Elemental crystals: elastic constant C13 and linear thermal expansion coefficient at 300 K

Below are 8 elemental crystals with their elastic constant C13 and linear thermal expansion coefficient at 300 K. All values come from PBEsol calculations run in VASP.

```
crystal  structure  C13 (GPa)  linear thermal expansion at 300 K (×10⁻⁶/K)
Se          P3_121      28.63                                         25.4
Sr             hcp       4.39                                         22.0
Au        P6_3/mmc     142.35                                         14.7
Si        I4_1/amd      71.47                                         11.8
As            R-3m      31.22                                         11.4
Pd             hcp     146.00                                         10.7
Tc             hcp     205.18                                          7.0
Re             hcp     245.86                                          5.5
```

Se has the largest linear thermal expansion coefficient at 300 K, at 25.4 ×10⁻⁶/K. Re has the smallest, at 5.5 ×10⁻⁶/K. The elastic constant C13 and the linear thermal expansion coefficient at 300 K tend to move in opposite directions: where the elastic constant C13 is higher, the linear thermal expansion coefficient at 300 K is usually smaller. An exception appears with Au, whose elastic constant C13 of 142.35 GPa exceeds that of As (31.22 GPa). Its linear thermal expansion coefficient at 300 K, 14.7 ×10⁻⁶/K, is nevertheless larger than that of As, 11.4 ×10⁻⁶/K.